## Computed volume per atom and density of crystals that contain antimony

Calculations with PBE+D3 in VASP 6.6.1 gave volume per atom and density for 15 crystals that contain antimony. The table collects the results. No calculation enters the mean atomic mass. It is fixed by the composition.

| crystal | structure | volume per atom (Å³) | mean atomic mass (u) | density (g/cm³) |
|---|---|---|---|---|
| Mg3Sb2 | Pn-3m | 28.69 | 63.3 | 3.7 |
| Al3SbAs2 | I-4m2 | 25.21 | 58.8 | 3.9 |
| Al2SbAs | P-4m2 | 26.30 | 62.7 | 4.0 |
| Ga3InSbAs3 | Cm | 26.14 | 83.8 | 5.3 |
| B2SbP | R3m | 14.76 | 43.6 | 4.9 |
| GaInSbAs | Pmm2 | 29.15 | 95.3 | 5.4 |
| Ga3SbAs2 | I-4m2 | 25.22 | 80.1 | 5.3 |
| BiSb | P2_1/m | 33.57 | 165.4 | 8.2 |
| SbO2 | C2/c | 13.13 | 51.3 | 6.5 |
| Al2GaInSb4 | R3m | 31.02 | 90.7 | 4.9 |
| In3SbAs2 | I-4m2 | 31.07 | 102.7 | 5.5 |
| AlIn2SbAs2 | Imm2 | 29.00 | 88.0 | 5.0 |
| Sb2TeSe2 | R3m | 28.79 | 105.8 | 6.1 |
| Ga4In2SbAs5 | P3m1 | 26.13 | 83.7 | 5.3 |
| BiSbTe3 | P2/m | 34.37 | 142.7 | 6.9 |

At 34.37 Å³, BiSbTe3 has the largest volume per atom in the table. At the other end stands SbO2, with 13.13 Å³. In most pairs of crystals, the one with the larger volume per atom also has the higher mean atomic mass. One exception is Al2GaInSb4. Its volume per atom of 31.02 Å³ exceeds the 28.79 Å³ of Sb2TeSe2. Its mean atomic mass, 90.7 u, is nevertheless lower than the 105.8 u of Sb2TeSe2. The comparison of Mg3Sb2 with Ga3InSbAs3 gives one more exception. The volume per atom is 28.69 Å³ for Mg3Sb2 and 26.14 Å³ for Ga3InSbAs3, so Mg3Sb2 has the larger value. The mean atomic mass is 63.3 u for Mg3Sb2 and 83.8 u for Ga3InSbAs3, which makes it lower for Mg3Sb2. The series Al3SbAs2 25.21 Å³, Ga3SbAs2 25.22 Å³, In3SbAs2 31.07 Å³ differs in one element only, taken from one group. Each step down raises the volume per atom.